This table holds calculated density of states near the Fermi level and maximum atomic spin moment of 14 crystals that contain oxygen. Method: PBE+U, program: GPAW 26.7.0. All geometries come from an earlier relaxation with PBEsol.

```json
[
  {"crystal": "ZnCu2PbO4", "structure": "P-3m1", "DOS within 0.2 eV of the Fermi level (states/eV per atom)": 0.858, "max. spin moment of an atom (μB)": 0.000},
  {"crystal": "VO2", "structure": "rutile", "DOS within 0.2 eV of the Fermi level (states/eV per atom)": 0.597, "max. spin moment of an atom (μB)": 1.172},
  {"crystal": "AlRuBi2O6", "structure": "R-3", "DOS within 0.2 eV of the Fermi level (states/eV per atom)": 0.454, "max. spin moment of an atom (μB)": 0.624},
  {"crystal": "MnFeSO", "structure": "R3m", "DOS within 0.2 eV of the Fermi level (states/eV per atom)": 0.447, "max. spin moment of an atom (μB)": 4.375},
  {"crystal": "Fe2RuBiO6", "structure": "R3", "DOS within 0.2 eV of the Fermi level (states/eV per atom)": 0.390, "max. spin moment of an atom (μB)": 4.161},
  {"crystal": "LaTi2FeO6", "structure": "I-42m", "DOS within 0.2 eV of the Fermi level (states/eV per atom)": 0.379, "max. spin moment of an atom (μB)": 3.622},
  {"crystal": "VCuTeO", "structure": "P4/nmm", "DOS within 0.2 eV of the Fermi level (states/eV per atom)": 0.256, "max. spin moment of an atom (μB)": 2.013},
  {"crystal": "NiAg2GeO4", "structure": "Pmm2", "DOS within 0.2 eV of the Fermi level (states/eV per atom)": 0.244, "max. spin moment of an atom (μB)": 1.531},
  {"crystal": "SrCaVO4", "structure": "I4mm", "DOS within 0.2 eV of the Fermi level (states/eV per atom)": 0.229, "max. spin moment of an atom (μB)": 1.060},
  {"crystal": "ScFe2BiO6", "structure": "C2/m", "DOS within 0.2 eV of the Fermi level (states/eV per atom)": 0.187, "max. spin moment of an atom (μB)": 4.100},
  {"crystal": "Li2FeCuO4", "structure": "I-4m2", "DOS within 0.2 eV of the Fermi level (states/eV per atom)": 0.179, "max. spin moment of an atom (μB)": 3.875},
  {"crystal": "CaVPbO4", "structure": "I4mm", "DOS within 0.2 eV of the Fermi level (states/eV per atom)": 0.173, "max. spin moment of an atom (μB)": 1.152},
  {"crystal": "GaCuSn2O6", "structure": "Pmm2", "DOS within 0.2 eV of the Fermi level (states/eV per atom)": 0.111, "max. spin moment of an atom (μB)": 0.139},
  {"crystal": "CdFeSO", "structure": "R3m", "DOS within 0.2 eV of the Fermi level (states/eV per atom)": 0.081, "max. spin moment of an atom (μB)": 3.512}
]
```

Sorting by the maximum atomic spin moment leaves the density of states near the Fermi level without a clear pattern. The maximum atomic spin moment is largest for MnFeSO, at 4.375 μB, and smallest for ZnCu2PbO4, at 0.000 μB. The maximum atomic spin moment barely separates VO2 from CaVPbO4 (1.172 μB, 1.152 μB). The density of states near the Fermi level does: 0.597 states/eV per atom for VO2, 0.173 states/eV per atom for CaVPbO4. Averaged over the 6 crystals that contain iron, the maximum atomic spin moment is 3.941 μB. The remaining crystals average 0.961 μB.